# Computed ionisation energy, band gap, electron affinity and mean nearest-neighbour distance of single layers that contain tellurium

This table covers 12 single layers that contain tellurium. For each crystal it gives ionisation energy, band gap, electron affinity and mean nearest-neighbour distance, as calculated with PBEsol in GPAW 26.7.0.

```
crystal      ionisation energy (eV)  band gap (eV)  electron affinity (eV)  mean nearest-neighbour distance (Å)
BaBi2Te4                        5.7            1.1                    4.61                                 3.17
SrBi2Te4                        5.6            1.2                    4.46                                 3.14
Bi4Sb2Te9                       5.2            0.8                    4.41                                 3.03
Sc2PbTe4                        5.4            0.7                    4.62                                 2.94
In2Te5                          5.0            1.1                    3.91                                 2.80
Bi4Sb2Te4S5                     5.4            0.5                    4.89                                 2.77
WMo2Te6                         4.9            1.2                    3.72                                 2.70
Pt2SnTe6                        4.7            0.3                    4.37                                 2.70
Mo3Te2Se4                       5.1            1.4                    3.74                                 2.56
WTeS                            4.9            1.3                    3.50                                 2.51
Ga3Te2Se                        5.1            1.5                    3.59                                 2.51
Al6TeSe3S2                      5.8            1.9                    3.89                                 2.42
```

At 4.89 eV, Bi4Sb2Te4S5 has the largest electron affinity in the table. At the other end stands WTeS, with 3.50 eV. The mean nearest-neighbour distance and the electron affinity tend to rise together in this table.

Compare SrBi2Te4 with Bi4Sb2Te4S5. The mean nearest-neighbour distance of SrBi2Te4 is larger: 3.14 Å against 2.77 Å. The electron affinity of SrBi2Te4 is smaller: 4.46 eV against 4.89 eV. WMo2Te6 and Al6TeSe3S2 likewise run against the tendency. The mean nearest-neighbour distance of WMo2Te6, 2.70 Å, is larger than that of Al6TeSe3S2, 2.42 Å. The electron affinity of WMo2Te6, 3.72 eV, is still smaller than that of Al6TeSe3S2, 3.89 eV.